Calculations with LDA in CP2K gave the electron affinity and ionisation energy of 7 sheets that contain iodine. The table below shows the results. The crystal structures had been relaxed with PBE+D3(BJ) before these calculations.

```
crystal          form  electron affinity (eV)  ionisation energy (eV)
Y2GeI2       3 layers                     4.7                    4.72
NiI2     single layer                     5.1                    5.25
CrI3         2 layers                     4.9                    5.82
MgCdI4   single layer                     4.3                    6.58
CaMg2I6  single layer                     3.3                    6.82
PbI2         2 layers                     4.2                    6.50
NaGeI3   single layer                     3.5                    6.24
```

The ionisation energy ranges from 4.72 eV for Y2GeI2 to 6.82 eV for CaMg2I6. The table shows a tendency. The higher the ionisation energy, the smaller the electron affinity, in most cases. MgCdI4 goes against this tendency when set beside NaGeI3. Its ionisation energy is higher (6.58 eV against 6.24 eV). Its electron affinity is larger (4.3 eV against 3.5 eV).